**Crystals that contain oxygen compared by bulk modulus, mean nearest-neighbour distance and Young's modulus**

We start from 14 crystals that contain oxygen. For each of them the table gives the bulk modulus, mean nearest-neighbour distance and Young's modulus, calculated at the PET-OMat-S level with UPET 0.3.1. Whether all of these crystals can be made is not something these calculations can show, and some of them exist only on paper.

```json
[
  {"crystal": "LaAl2BiO6", "structure": "R3", "bulk modulus (GPa)": 155.9, "mean nearest-neighbour distance (Å)": 2.02, "Young's modulus (GPa)": 237},
  {"crystal": "MgGeO3", "structure": "R-3", "bulk modulus (GPa)": 163.2, "mean nearest-neighbour distance (Å)": 1.92, "Young's modulus (GPa)": 229},
  {"crystal": "YScV2O8", "structure": "I-4", "bulk modulus (GPa)": 146.6, "mean nearest-neighbour distance (Å)": 1.85, "Young's modulus (GPa)": 139},
  {"crystal": "CaCo2O6", "structure": "P-31m", "bulk modulus (GPa)": 100.3, "mean nearest-neighbour distance (Å)": 1.90, "Young's modulus (GPa)": 109},
  {"crystal": "BaTiO3", "structure": "cubic perovskite", "bulk modulus (GPa)": 160.0, "mean nearest-neighbour distance (Å)": 2.18, "Young's modulus (GPa)": 256},
  {"crystal": "Ba2VPO6", "structure": "P4/mmm", "bulk modulus (GPa)": 120.1, "mean nearest-neighbour distance (Å)": 2.04, "Young's modulus (GPa)": 195},
  {"crystal": "YCd4PO4", "structure": "P4/mmm", "bulk modulus (GPa)": 85.9, "mean nearest-neighbour distance (Å)": 2.35, "Young's modulus (GPa)": 87},
  {"crystal": "WGeO5", "structure": "Amm2", "bulk modulus (GPa)": 166.4, "mean nearest-neighbour distance (Å)": 1.89, "Young's modulus (GPa)": 200},
  {"crystal": "Co3NiPd2O6", "structure": "C2/m", "bulk modulus (GPa)": 168.9, "mean nearest-neighbour distance (Å)": 1.92, "Young's modulus (GPa)": 189},
  {"crystal": "RuPbO3", "structure": "cubic perovskite", "bulk modulus (GPa)": 164.8, "mean nearest-neighbour distance (Å)": 2.16, "Young's modulus (GPa)": 140},
  {"crystal": "GeSn3O8", "structure": "P-4m2", "bulk modulus (GPa)": 142.6, "mean nearest-neighbour distance (Å)": 2.01, "Young's modulus (GPa)": 137},
  {"crystal": "CeO2", "structure": "I4_1/amd", "bulk modulus (GPa)": 118.6, "mean nearest-neighbour distance (Å)": 2.24, "Young's modulus (GPa)": 62},
  {"crystal": "Li2AlGaO4", "structure": "C2/m", "bulk modulus (GPa)": 136.1, "mean nearest-neighbour distance (Å)": 1.99, "Young's modulus (GPa)": 200},
  {"crystal": "WMo3O12", "structure": "P1", "bulk modulus (GPa)": 42.4, "mean nearest-neighbour distance (Å)": 1.79, "Young's modulus (GPa)": 78}
]
```

Crystals with a higher bulk modulus mostly have a higher Young's modulus as well, although this is a tendency rather than a strict rule. The tendency does not hold for Co3NiPd2O6 and LaAl2BiO6. The bulk modulus of Co3NiPd2O6 is higher, 168.9 GPa against 155.9 GPa, but its Young's modulus, 189 GPa, is lower than that of LaAl2BiO6, 237 GPa.

Compare also RuPbO3 with Li2AlGaO4. With 164.8 GPa against 136.1 GPa, RuPbO3 has the higher bulk modulus, while its Young's modulus is lower: 140 GPa for RuPbO3 and 200 GPa for Li2AlGaO4. Compare Ba2VPO6 and CeO2. The bulk modulus hardly differs (120.1 GPa against 118.6 GPa), while the Young's modulus differs clearly (195 GPa against 62 GPa).